Data set: density of states near the Fermi level, degree of spin polarisation near the Fermi level and maximum atomic spin moment of crystals of four elements

The data set covers 16 crystals of four elements. Their density of states near the Fermi level, degree of spin polarisation near the Fermi level and maximum atomic spin moment are computed values, from LDA calculations run in FLEUR. Structures were taken as relaxed with PBE prior to the calculations reported here.

```
crystal       structure  DOS within 0.2 eV of the Fermi level (states/eV per atom)  degree of spin polarisation (%)  max. spin moment of an atom (μB)
FeCo2NiB4            Pm                                                        0.3                               14                             0.143
SrCaRu2O6        P4/mmm                                                        0.9                               12                             0.513
CoNiCuSn         P2_1/m                                                        1.0                               44                             1.004
Mn6AlGaC2         Fm-3m                                                        0.8                               29                             1.189
CoNi2Cu4Pt         P4mm                                                        1.1                               61                             1.591
FeSbAsS          P4/nmm                                                        0.8                               48                             1.638
Mn2Al2GaSi         P4mm                                                        0.3                                0                             1.836
Co2Ni2PdPt3        Pmm2                                                        1.5                               63                             1.894
Mn6AlBSb            P-6                                                        1.1                               32                             2.189
Mn2CdFe4Pb         R-3m                                                        1.4                               35                             2.491
Ba2CoMoO6         Fm-3m                                                        0.5                              100                             2.599
SrCaFe2O6        P4/mmm                                                        0.2                               32                             2.636
Fe4CoNi2Pt         P4mm                                                        1.2                               74                             2.786
Ga2Fe3Co3Rh2       P4mm                                                        0.7                               46                             2.866
HfMnIn2Si2        P-3m1                                                        0.7                               29                             3.155
La2AlFeO6          I4/m                                                        0.3                               10                             3.666
```

At 3.666 μB, the maximum atomic spin moment of La2AlFeO6 is the largest in the table, whereas that of FeCo2NiB4, at 0.143 μB, is the smallest. There is no discernible trend connecting density of states near the Fermi level with maximum atomic spin moment in this set.